Calculated with PET-MAD-S 1.6 in UPET 0.3.1: substitution energy, distance to the site's neighbours and change in volume per atom of 6 copper-doped crystals that contain silicon.

| crystal | crystal structure | defect | substitution energy (eV) | mean distance to neighbours (Å) | change in volume (%) |
|---|---|---|---|---|---|
| CdSiAs2 | I-42d | Cu-doped, cell of 32 atoms | 0.591 | 2.430 | −2.0 |
| NiPdSi | Amm2 | Cu-doped, cell of 27 atoms | 1.929 | 2.483 | −0.9 |
| Co3NiSi3Ge | R3 | Cu-doped, cell of 32 atoms | −0.112 | 2.544 | −0.3 |
| TiCoNiSi6 | P3m1 | Cu-doped, cell of 36 atoms | 0.758 | 2.562 | 0.4 |
| Ta2Si | I4/mcm | Cu-doped, cell of 24 atoms | 1.656 | 2.611 | 0.2 |
| Ru2SiGe | P4/mmm | Cu-doped, cell of 32 atoms | 0.020 | 2.632 | −0.8 |

Across these crystals, distance to the site's neighbours does not follow substitution energy in any clear way. 1.929 eV for Cu-doped NiPdSi is the highest substitution energy listed. The lowest is −0.112 eV, for Cu-doped Co3NiSi3Ge. Neutral defects only. Exchanged atoms come from or go to the pure elements.